Here you will find 6 point defects in crystals that contain selenium, each with its maximum shift of a host atom and maximum gap near the Fermi level. None of these values are measured. They come from PBEsol calculations run in Quantum ESPRESSO.

```
crystal   crystal structure                                      defect  max. shift of a host atom (Å)  max. gap near the Fermi level (eV)
Pb2SeS                 P3m1          S-on-Se antisite, cell of 36 atoms                          0.079                                1.09
BeSe            zinc blende           Se interstitial, cell of 55 atoms                          1.153                                1.73
ZrSeF2               P4/mmm                Zr vacancy, cell of 31 atoms                          1.159                                1.08
MgSe              rock salt           Cu interstitial, cell of 33 atoms                          0.251                                1.73
Pb5SeS4                R-3m  Pb vacancy (site 1 of 3), cell of 29 atoms                          0.141                                0.42
La4Se3O4               Amm2  La vacancy (site 2 of 3), cell of 32 atoms                          0.432                                0.49
```

With maximum gaps near the Fermi level of 1.09 eV and 1.08 eV, the S-on-Se antisite in Pb2SeS and the Zr vacancy in ZrSeF2 are nearly alike in this respect. Their maximum shifts of a host atom, however, are 0.079 Å and 1.159 Å. The maximum gap near the Fermi level and the maximum shift of a host atom do not follow each other in any clear way here.